Below are the work function, mean nearest-neighbour distance and surface energy of 11 films with (110) faces that contain aluminium. Every value was computed with PBE using the unnamed plane-wave code.

```
crystal        crystal structure    film  work function (eV)  mean nearest-neighbour distance (Å)  surface energy (J/m²)
Al5CoNi4(110)               P4/m   9.1 Å                4.28                                2.438                   2.07
Al2CoRh(110)              P4/mmm   4.2 Å                4.68                                2.473                   2.07
MnAl2Ni(110)              P4/mmm   9.9 Å                4.65                                2.484                   1.77
Al2Cu(110)          antifluorite   4.1 Å                4.46                                2.492                   1.22
TiAlCu2(110)                P4mm   6.2 Å                4.35                                2.503                   1.54
Al2CuIr(110)                Cmme   4.3 Å                4.68                                2.513                   1.58
AlCu3(110)                 Fm-3m   4.1 Å                4.66                                2.536                   1.33
AlRh(110)              CsCl type  12.7 Å                4.89                                2.553                   1.78
TiTaAl8(110)                P2/m   7.6 Å                4.17                                2.688                   1.28
LiAl(110)                  Fd-3m  11.2 Å                4.04                                2.722                   0.74
AlIn6(110)                  C2/m   9.6 Å                3.92                                2.979                   0.32
```

Crystals with a larger work function mostly show a higher surface energy as well, with some exceptions. Comparing AlCu3(110) and Al5CoNi4(110) shows an exception. The work function is larger for AlCu3(110) (4.66 eV) than for Al5CoNi4(110) (4.28 eV). The surface energy, however, is lower for AlCu3(110) (1.33 J/m²) than for Al5CoNi4(110) (2.07 J/m²). In this set, AlIn6(110) has the smallest work function, at 3.92 eV, and AlRh(110) the largest work function, at 4.89 eV.